For 14 crystals that contain indium, we calculated the volume per atom, effective electron mass and band gap with PBEsol, using GPAW. The results are collected in the table below.

```
crystal	structure	volume per atom (Å³)	electron mass (mₑ)	band gap (eV)
InAuS3	Cc	23.119	0.706	1.2
Al2In2SeS5	C2	20.009	0.115	1.2
Al2Ga3InAs6	Pm	23.784	0.043	0.5
GaInCdS4	Ama2	24.037	0.196	1.2
Al3In4As7	C2	25.684	0.041	0.5
Al3Ga3In2As8	C2	24.195	0.049	0.5
AlInAs2	Pmc2_1	25.316	0.055	0.7
Al2In6SbAsP6	Cm	25.247	0.068	0.5
Al2In2As3P	Fmm2	24.648	0.075	0.9
GaIn2BAs4	I-4	22.360	0.036	0.5
AlIn4SbP4	I-4	25.656	0.065	0.8
GaIn3S6	R3	20.885	0.072	0.4
Cs2LiInCl6	R-3m	27.290	0.719	3.4
In2TeS2	I4_1md	30.792	0.204	1.6
```

Of all the entries, Cs2LiInCl6 reaches the largest effective electron mass (0.719 mₑ), while GaIn2BAs4 has the smallest effective electron mass (0.036 mₑ). On the whole, the band gap rises with the effective electron mass. The trend does not hold for GaIn3S6 and Al2Ga3InAs6. Although the effective electron mass of GaIn3S6 is larger (0.072 mₑ versus 0.043 mₑ), its band gap (0.4 eV) is smaller than that of Al2Ga3InAs6 (0.5 eV). Al2In6SbAsP6 and AlInAs2 form a further exception. At 0.068 mₑ, Al2In6SbAsP6 has a larger effective electron mass than AlInAs2, which reaches 0.055 mₑ. Its band gap, however, is smaller than that of AlInAs2, with 0.5 eV against 0.7 eV. InAuS3 and Cs2LiInCl6 have almost the same effective electron mass (0.706 mₑ and 0.719 mₑ) but a clearly different band gap: 1.2 eV against 3.4 eV. These results say nothing about whether every crystal here can be made. Some are known only from calculations.